We calculate the density, formation energy and mean nearest-neighbour distance of 10 crystals that contain tungsten with MACE-MPA-0, using MACE 0.3.16, and collect the results in the table below. The column with the mean atomic mass follows from the formula and does not depend on the calculations.

```
crystal	structure	density (g/cm³)	formation energy (eV/atom)	mean nearest-neighbour distance (Å)	mean atomic mass (u)
W3SiGe5	Fmm2	11.497	-0.01	2.6520	104.75
TiW3	R-3m	15.534	-0.07	2.7383	149.85
WSi2	I4/mmm	9.833	-0.37	2.6180	80.00
VWSi3Ge	Amm2	7.992	-0.29	2.5888	65.28
WMo3N4	P3m1	11.025	-0.37	2.1595	65.96
WMoN	P2/m	13.624	-0.17	2.1591	97.93
AuW	CsCl type	18.754	0.79	2.7978	190.41
W2MoSi4Ge2	Cm	9.465	-0.26	2.6171	80.14
TaWSi2Ge2	Amm2	10.643	-0.20	2.6718	94.37
TiTaWN3	Pm	12.394	-0.97	2.1516	75.78
```

You can see a tendency for the mean nearest-neighbour distance to be larger where the formation energy is higher. WMoN and WSi2 go against the tendency. The formation energy of WMoN is higher (-0.17 eV/atom, compared with -0.37 eV/atom), and still its mean nearest-neighbour distance is smaller: 2.1591 Å compared with 2.6180 Å. AuW has the largest mean nearest-neighbour distance in the table, 2.7978 Å, and TiTaWN3 has the smallest, 2.1516 Å.

Not every crystal here is known to exist. Calculations of this kind do not show which ones can be made.